The formation energy, density and lattice parameter a reported here for 6 crystals of space group P4mm that contain gold are calculated values. I obtained them with PBEsol, as implemented in the unnamed code, and list them in the table. Unlike the other columns, the mean atomic mass is not a result of the calculations but is fixed by the formula.

```json
[
  {"crystal": "Al3Ni2Au3", "formation energy (eV/atom)": -0.3291, "density (g/cm³)": 11.4, "mean atomic mass (u)": 98.7, "a (Å)": 3.25},
  {"crystal": "In2CuAu3", "formation energy (eV/atom)": -0.1056, "density (g/cm³)": 13.8, "mean atomic mass (u)": 147.3, "a (Å)": 3.52},
  {"crystal": "Fe2Co3Au3", "formation energy (eV/atom)": 0.1210, "density (g/cm³)": 13.7, "mean atomic mass (u)": 109.9, "a (Å)": 3.83},
  {"crystal": "Co3Au3Sb2", "formation energy (eV/atom)": 0.1634, "density (g/cm³)": 13.4, "mean atomic mass (u)": 126.4, "a (Å)": 3.96},
  {"crystal": "Sr2Au2SeSF2", "formation energy (eV/atom)": -1.9209, "density (g/cm³)": 8.0, "mean atomic mass (u)": 89.8, "a (Å)": 4.08},
  {"crystal": "Na2Au2TeSe", "formation energy (eV/atom)": -0.4010, "density (g/cm³)": 7.9, "mean atomic mass (u)": 107.7, "a (Å)": 4.34}
]
```

The calculated lattice parameter a is smallest for Al3Ni2Au3, with 3.25 Å, and largest for Na2Au2TeSe, with 4.34 Å. Crystals with a higher density tend to have a smaller lattice parameter a, although the trend is not strict. The trend breaks down for Fe2Co3Au3 relative to Al3Ni2Au3. Its density is higher, at 13.7 g/cm³ against 11.4 g/cm³, but its lattice parameter a is larger, at 3.83 Å against 3.25 Å.